**Young's modulus and maximum zone-centre phonon frequency without LO shift for crystals of four elements**

We calculated the Young's modulus and maximum zone-centre phonon frequency without LO shift of 10 crystals of four elements at the PBEsol level with SIESTA. The values are listed in the table below.

```
crystal     structure  Young's modulus (GPa)  max. phonon at Γ, no LO shift (cm⁻¹)
Ba2YNbO6        Fm-3m                  213.5                                806.06
BaSrTa2O6       Fm-3m                  252.6                                764.50
Ba2TaAlO6      P4/mmm                  288.9                                710.56
MgZn2CdO4        P3m1                   81.7                                595.45
LiYTeSe          P3m1                   60.6                                334.56
MgCd3Se2S2       Cmm2                   43.0                                326.97
ZnCd3SeS3         R3m                   50.0                                305.91
LiInPtSn        F-43m                   61.5                                296.15
AlNiCuAg        F-43m                   80.8                                292.44
InCuSeS          Pmm2                   59.1                                290.42
```

Ba2TaAlO6 shows the highest Young's modulus of all entries, 288.9 GPa. At the other end of the range lies MgCd3Se2S2, with 43.0 GPa. There is a broad tendency for the maximum zone-centre phonon frequency without LO shift to increase with the Young's modulus: entries with a higher Young's modulus mostly show a higher maximum zone-centre phonon frequency without LO shift. The trend does not hold for AlNiCuAg and MgCd3Se2S2. The Young's modulus is higher for AlNiCuAg (80.8 GPa) than for MgCd3Se2S2 (43.0 GPa), but the maximum zone-centre phonon frequency without LO shift of AlNiCuAg, 292.44 cm⁻¹, is lower than the 326.97 cm⁻¹ of MgCd3Se2S2. MgZn2CdO4 (81.7 GPa) and AlNiCuAg (80.8 GPa) differ little in Young's modulus. Their maximum zone-centre phonon frequencies without LO shift, 595.45 cm⁻¹ and 292.44 cm⁻¹, are however clearly distinct. Averaged over the 3 crystals that contain barium, the Young's modulus is 251.7 GPa. For the other crystals the average is 62.4 GPa.